Table of band gap, ionisation energy and surface energy for films with (101) faces

The table below lists the band gap, ionisation energy and surface energy of 10 films with (101) faces, as I calculated them with PBEsol in GPAW.

| crystal | crystal structure | film | band gap (eV) | ionisation energy (eV) | surface energy (J/m²) |
|---|---|---|---|---|---|
| BaSrCl4(101) | P4/mmm | 16.3 Å | 5.1 | 7.12 | 0.194 |
| HfO2(101) | P4_2/nmc | 8.8 Å | 4.1 | 6.81 | 1.217 |
| ZrO2(101) | P4_2/nmc | 8.8 Å | 3.6 | 6.83 | 1.186 |
| YVO4(101) | I4_1/a | 13.7 Å | 2.9 | 5.97 | 1.008 |
| TeO2(101) | P4_32_12 | 8.1 Å | 2.3 | 6.06 | 0.370 |
| ZnGa2S4(101) | I-42m | 4.7 Å | 2.1 | 6.32 | 0.628 |
| Bi2SeO2(101) | I4/mmm | 7.4 Å | 1.7 | 4.78 | 0.471 |
| NaInTe2(101) | I4/mcm | 5.4 Å | 1.2 | 4.30 | 0.211 |
| NaGaTe2(101) | I4/mcm | 10.4 Å | 0.9 | 4.95 | 0.405 |
| InTlTe2(101) | I4/mcm | 5.4 Å | 0.9 | 4.92 | 0.210 |

A mean band gap of 1.3 eV is found for the 4 crystals that contain tellurium, against 3.2 eV for the remaining ones. Crystals with a larger band gap mostly have a higher ionisation energy as well. One deviation concerns YVO4(101) and ZnGa2S4(101): with 2.9 eV against 2.1 eV, YVO4(101) has the larger band gap, yet its ionisation energy, 5.97 eV, is lower than the 6.32 eV of ZnGa2S4(101). The tendency likewise fails for Bi2SeO2(101) and NaGaTe2(101). With 1.7 eV, Bi2SeO2(101) has the larger band gap of the two (NaGaTe2(101): 0.9 eV), and still its ionisation energy of 4.78 eV is lower than the 4.95 eV of NaGaTe2(101).